Calculation of volume per atom and net spin moment per atom for crystals that contain hafnium

In the table, calculated values of the volume per atom and net spin moment per atom are given for 10 crystals that contain hafnium. The calculations were performed with the unnamed code at the PBEsol level.

| crystal | volume per atom (Å³) | net moment per atom (μB) |
|---|---|---|
| Hf2TiS6 (Immm) | 18.5 | 0.03 |
| HfTiW2O8 (P2/m) | 11.3 | 0.04 |
| HfTi2NbO8 (Cmmm) | 11.2 | 0.06 |
| HfNbV2N4 (P4/mmm) | 9.9 | 0.12 |
| Hf2Nb2CrC5 (R3m) | 10.9 | 0.16 |
| Hf2Ti2CrN5 (Imm2) | 10.1 | 0.23 |
| HfCo (CsCl type) | 15.1 | 0.29 |
| HfMn3Fe3SiGe5 (P2) | 13.1 | 0.72 |
| HfMn6Sn6 (P6/mmm) | 16.6 | 0.98 |
| YHfCo11 (Imm2) | 12.2 | 1.12 |

For the crystals listed, the net spin moment per atom does not follow the volume per atom in any evident way. For the 3 entries that contain niobium, the volume per atom averages 10.7 Å³. The remaining entries average 13.8 Å³. Of all entries, Hf2TiS6 has the largest volume per atom and HfNbV2N4 the smallest, with 18.5 Å³ and 9.9 Å³ respectively. Whether all of these crystals can be made is not shown by calculations of this kind, and some of them exist only on paper.